A table of crystals of space group Pmn2_1 and their minimum optical phonon frequency and mean nearest-neighbour distance

For a first look at crystals of space group Pmn2_1, the table shows the minimum optical phonon frequency and mean nearest-neighbour distance of 20 of them, as calculated with PET-OMat-S in UPET. The mean atomic mass in the table is not a result of the calculations. It follows directly from the chemical formula.

```
crystal     min. optical phonon at Γ (cm⁻¹)  mean atomic mass (u)  mean nearest-neighbour distance (Å)
Al2PN                                   101                 24.74                                 2.03
MgCoO2                                  108                 28.81                                 1.99
V3O2F4                                   95                 28.98                                 2.01
BaCaH4                                   61                 30.24                                 2.41
MnFeP2                                  180                 43.18                                 2.25
Al2CoCu                                  96                 44.11                                 2.48
AlSbAsP                                  48                 63.66                                 2.52
MgNi2AgGe2                               60                 65.80                                 2.51
NiPdGe                                   54                 79.25                                 2.44
Ti2NiIrGe2                               70                 81.98                                 2.50
NiPtSiGe                                 68                 88.62                                 2.39
GaCoAgSb                                 19                 89.57                                 2.53
ZrTiPt2Si2                               80                 97.57                                 2.53
Ga4CdAu                                  17                 98.05                                 2.69
AlNiPdBi                                 63                100.27                                 2.59
CoAgSn2                                  39                101.06                                 2.65
PtIrSi2                                  59                110.87                                 2.42
AuPdGe2                                  41                112.16                                 2.58
Hf2GaSi                                  80                113.70                                 2.62
Pt2GePb                                  46                167.50                                 2.66
```

The largest mean nearest-neighbour distance belongs to Ga4CdAu (2.69 Å), and the smallest to MgCoO2 (1.99 Å). As a general tendency, the mean atomic mass is higher where the mean nearest-neighbour distance is larger. The trend is not followed by AlSbAsP and PtIrSi2. The mean nearest-neighbour distance of AlSbAsP is larger (2.52 Å, against 2.42 Å for PtIrSi2), while the mean atomic mass of AlSbAsP, at 63.66 u, is lower than the 110.87 u of PtIrSi2. For CoAgSn2, the mean nearest-neighbour distance is 2.65 Å and the mean atomic mass is 101.06 u. For Pt2GePb, the mean nearest-neighbour distance is close at 2.66 Å, but the mean atomic mass is clearly different at 167.50 u.